The following table holds 15 films that contain gallium. For each of them the surface energy, band gap and electron affinity were calculated with PBEsol, and the program used was VASP.

| crystal | crystal structure | film | surface energy (J/m²) | band gap (eV) | electron affinity (eV) |
|---|---|---|---|---|---|
| Sc2GaInN4(010) | P2_1/m | 7.9 Å | 2.2 | 0.698 | 3.36 |
| VGaC2(11-20) | P6_3mc | 8.3 Å | 2.0 | 0.382 | 4.15 |
| Li3AlGa2O6(010) | C2/m | 4.3 Å | 1.8 | 2.069 | 3.31 |
| Ga2InN3(110) | Cmc2_1 | 9.9 Å | 1.7 | 1.038 | 4.47 |
| LaGaO3(100) | Pnma | 11.0 Å | 1.2 | 2.686 | 3.32 |
| GaCuO2(100) | Pna2_1 | 8.0 Å | 0.8 | 0.393 | 4.87 |
| GaIn4P5(100) | Imm2 | 6.1 Å | 0.8 | 0.529 | 4.72 |
| AlGaPN(010) | Cm | 3.5 Å | 0.6 | 2.649 | 3.16 |
| Al2GaSb2As(100) | Imm2 | 8.5 Å | 0.6 | 0.780 | 4.18 |
| Al2Ga4Sb3As3(010) | Cm | 18.8 Å | 0.6 | 0.244 | 4.42 |
| AlGaSbAs(11-20) | P3m1 | 6.3 Å | 0.6 | 0.448 | 4.61 |
| AlGa2Sb3(010) | Imm2 | 13.0 Å | 0.5 | 0.495 | 4.13 |
| GaIn4As3P2(11-20) | R3m | 8.4 Å | 0.5 | 1.062 | 4.00 |
| Ga2InSb3(100) | I-4m2 | 8.8 Å | 0.5 | 0.456 | 4.04 |
| GaIn4Sb3As2(11-20) | R3m | 4.4 Å | 0.4 | 1.170 | 3.76 |

The band gap and the electron affinity tend to move in opposite directions: crystals with a larger band gap usually have a smaller electron affinity. Ga2InN3(110) and Ga2InSb3(100) go against the tendency. Although the band gap of Ga2InN3(110) is larger (1.038 eV versus 0.456 eV), its electron affinity is larger than that of Ga2InSb3(100) (4.47 eV versus 4.04 eV). GaIn4P5(100) and VGaC2(11-20) also go against the tendency. Although GaIn4P5(100) has the larger band gap (0.529 eV compared with 0.382 eV), its electron affinity (4.72 eV) is larger than that of VGaC2(11-20) (4.15 eV). The band gap is largest for LaGaO3(100), at 2.686 eV, and smallest for Al2Ga4Sb3As3(010), at 0.244 eV.